The table lists the formation energy and band gap of 15 crystals of space group Pnc2 that contain oxygen, calculated with PBEsol in Quantum ESPRESSO 7.5. Values of the mean atomic mass follow from the composition and were not obtained from the calculations.

```
crystal,mean atomic mass (u),formation energy (eV/atom),band gap (eV)
ZrHfO4,55.6,-3.5620,4.5
CsAlSiO4,36.0,-2.7713,3.8
ScTaO4,48.3,-3.2646,3.6
ZrTiO4,33.8,-3.3096,3.2
Y2TaNbO8,48.3,-3.1138,3.0
HfSnO4,60.2,-2.6669,3.0
TaNbAl2O8,38.0,-2.9493,3.0
Sc2TaNbO8,41.0,-3.1511,3.0
SnSiO4,35.1,-2.1463,2.4
Ti2TaNbO8,41.5,-2.9039,0.0
WMoO4,57.3,-2.0011,0.0
TiVO4,27.1,-2.7634,0.0
TiWO4,49.3,-2.4616,0.0
HfWO4,71.1,-2.5814,0.0
VWO4,49.8,-2.1862,0.0
```

The formation energy and the band gap tend to change in opposite directions: crystals with a higher formation energy mostly have a smaller band gap. The trend is broken by CsAlSiO4 and Sc2TaNbO8. With -2.7713 eV/atom, CsAlSiO4 has a higher formation energy than Sc2TaNbO8 with -3.1511 eV/atom, but the band gap of CsAlSiO4 (3.8 eV) is larger than that of Sc2TaNbO8 (3.0 eV). For SnSiO4 and VWO4, the formation energy is nearly the same (-2.1463 eV/atom, -2.1862 eV/atom), whereas the band gap is 2.4 eV for SnSiO4 and 0.0 eV for VWO4.

Band gaps calculated with PBEsol are usually smaller than measured ones.